Listed below are the density and mean nearest-neighbour distance of 10 crystals that contain nitrogen. The numbers come from calculations with r2SCAN as the method and VASP 6.6.1 as the code. The mean atomic mass is given for reference and is obtained from the formula alone.

| crystal | structure | mean atomic mass (u) | density (g/cm³) | mean nearest-neighbour distance (Å) |
|---|---|---|---|---|
| GaAlN2 | P-6m2 | 31 | 5.0 | 1.91 |
| B3Sb2N5 | R3m | 35 | 6.0 | 1.72 |
| Ti2Nb2C3N | I4/mmm | 41 | 6.5 | 2.17 |
| Sc2Ga3InN6 | R3 | 41 | 5.2 | 1.99 |
| Y2AlInN4 | P2/m | 47 | 6.2 | 2.26 |
| Sn2PN3 | P2_1 | 52 | 6.4 | 1.79 |
| ZrHfTiN3 | P2/m | 60 | 9.0 | 2.21 |
| TaNb3N4 | P-6m2 | 64 | 9.9 | 2.22 |
| Hf2N2O | P-1 | 80 | 10.7 | 2.05 |
| W5Mo2N7 | P-6m2 | 86 | 14.0 | 2.17 |

The density and the mean atomic mass move mostly in the same direction: a higher density usually goes with a higher mean atomic mass. The density of Ti2Nb2C3N is higher than that of Y2AlInN4, 6.5 g/cm³ compared with 6.2 g/cm³, and still its mean atomic mass is lower: 41 u for Ti2Nb2C3N, 47 u for Y2AlInN4.

Density is the mean atomic mass divided by the volume per atom. For Y2AlInN4 the heavier atoms are outweighed by the larger volume, 12.6 Å³ compared with 10.6 Å³ for Ti2Nb2C3N, so Y2AlInN4 ends up less dense. No crystal here exceeds W5Mo2N7 in density, which reaches 14.0 g/cm³, and none falls below GaAlN2, which comes to 5.0 g/cm³.